Calculations with PBE in VASP supply the volume per atom and density of 11 crystals of two elements, and these values make up the table below.

| crystal | volume per atom (Å³) | density (g/cm³) |
|---|---|---|
| MoBi (rock salt) | 23.03 | 11.0 |
| Nb3Sn (I4/mmm) | 18.98 | 8.7 |
| Dy2H (cubic Laves) | 31.55 | 5.7 |
| ScS4 (Cmmm) | 19.67 | 2.9 |
| InSe5 (P-62m) | 23.85 | 5.9 |
| GaSe5 (P-62m) | 22.19 | 5.8 |
| Si3B4 (P-43m) | 16.23 | 1.9 |
| CuRu (Fd-3m) | 13.19 | 10.4 |
| NaB12 (I4/mmm) | 9.07 | 2.2 |
| Hf2Cl (I4/mmm) | 21.44 | 10.1 |
| SnCl (Pmmm) | 28.15 | 4.5 |

No consistent connection between the density and the volume per atom can be discerned in these data. The relation needed here is simple. Density is the mean atomic mass divided by the volume per atom, and when these are in u and Å³ respectively, the factor 1.6605 gives the density in g/cm³.

As a rule, PBE gives slightly too large volumes and therefore slightly too low densities.